The transverse speed of sound and elastic constant C13 of 10 crystals that contain nickel were calculated with PET-OMat-S, using UPET, and are given in the table.

| crystal | transverse speed of sound (km/s) | C13 (GPa) |
|---|---|---|
| CoNi2Pd (P4/mmm) | 2.9 | 152.41 |
| NiRhPb4 (I422) | 1.3 | 50.79 |
| NiAgAu4Sn6 (P3m1) | 1.4 | 52.55 |
| FeNi2Mo (P4/mmm) | 3.2 | 160.66 |
| VNi2RuSi8 (P4/mmm) | 3.7 | 122.08 |
| Nb8GaNi2Si (P422) | 3.1 | 130.40 |
| NiAgSn2 (P-3m1) | 1.8 | 55.92 |
| In4Ni (I4_1/a) | 1.6 | 28.26 |
| Al2Ni3Cu3 (P-4m2) | 2.9 | 143.38 |
| FeCo2Ni (P4mm) | 3.0 | 130.73 |

Crystals with a higher transverse speed of sound mostly have a higher elastic constant C13, with some exceptions. Compare VNi2RuSi8 and CoNi2Pd. VNi2RuSi8 has a higher transverse speed of sound (3.7 km/s vs 2.9 km/s), but its elastic constant C13 is lower: 122.08 GPa vs 152.41 GPa. Transverse speed of sound is highest for VNi2RuSi8 (3.7 km/s) and lowest for NiRhPb4 (1.3 km/s).